# Calculated change in volume per atom and density of states near the Fermi level of iridium-doped crystals

For 9 iridium-doped crystals, the change in volume per atom and density of states near the Fermi level were calculated with PBE using the unnamed code. The results are tabulated below.

\begin{tabular}{lrrrr}
\hline
crystal & crystal structure & defect & change in volume (\%) & DOS within 0.4 eV of the Fermi level (states/eV per atom) \\
\hline
Co4NiSi10 & C2/m & Ir-doped, cell of 30 atoms & 2.12 & 0.296 \\
Fe3Co5Pt2 & P4/mmm & Ir-doped, cell of 40 atoms & 1.06 & 0.860 \\
Al5Rh2 & P6\_3/mmc & Ir-doped, cell of 28 atoms & 0.39 & 0.186 \\
Os & hcp & Ir-doped, cell of 36 atoms & 0.03 & 0.607 \\
FeNi6Pt & P4/mmm & Ir-doped, cell of 32 atoms & -0.24 & 1.213 \\
Cu3Pt & Cu3Au type & Ir-doped, cell of 32 atoms & -0.27 & 0.492 \\
Fe4Ni3Pt & Cmmm & Ir-doped, cell of 32 atoms & -0.39 & 0.813 \\
PtSi & Pnma & Ir-doped, cell of 32 atoms & -0.52 & 0.243 \\
GaHg2PtPb2 & R-3m & Ir-doped, cell of 24 atoms & -0.85 & 0.394 \\
\hline
\end{tabular}

No clear relation between the change in volume per atom and the density of states near the Fermi level appeared in this table. Of all entries, Ir-doped FeNi6Pt gave the highest density of states near the Fermi level (1.213 states/eV per atom) and Ir-doped Al5Rh2 the lowest (0.186 states/eV per atom). The mean density of states near the Fermi level was 0.962 states/eV per atom for the 3 crystals that contain iron and 0.370 states/eV per atom for all other entries.